### Results for films with (11-20) faces that contain sulfur: band gap, ionisation energy and electron affinity

This brief records the band gap, ionisation energy and electron affinity calculated for 9 films with (11-20) faces that contain sulfur. All values came from HSEsol calculations run in VASP. Structure relaxation had been done earlier with PBE.

```
crystal,crystal structure,film,band gap (eV),ionisation energy (eV),electron affinity (eV)
CdHgSeS(11-20),P3m1,8.6 Å,1.933,6.4,4.444
Cd2SeS(11-20),P3m1,8.6 Å,2.537,6.7,4.114
CdS(11-20),NiAs type,3.8 Å,2.985,7.0,4.061
Hg2SeS(11-20),P3m1,4.3 Å,2.236,6.2,4.004
SnPbTeS(11-20),R3m,11.0 Å,0.854,4.8,3.981
SnPb2SeS2(11-20),P3m1,8.5 Å,1.578,4.9,3.292
MgZnSeS(11-20),P3m1,6.1 Å,3.625,6.7,3.106
Al2CS(11-20),R3m,3.5 Å,2.691,5.5,2.772
NaYbS2(11-20),R-3m,5.9 Å,2.741,5.2,2.504
```

The highest ionisation energy in the table belonged to CdS(11-20) (7.0 eV), the lowest to SnPbTeS(11-20) (4.8 eV). A higher ionisation energy tended to go with a larger band gap. CdHgSeS(11-20) (ionisation energy 6.4 eV, band gap 1.933 eV) and NaYbS2(11-20) (ionisation energy 5.2 eV, band gap 2.741 eV) did not fit: the crystal with the higher ionisation energy had the smaller band gap.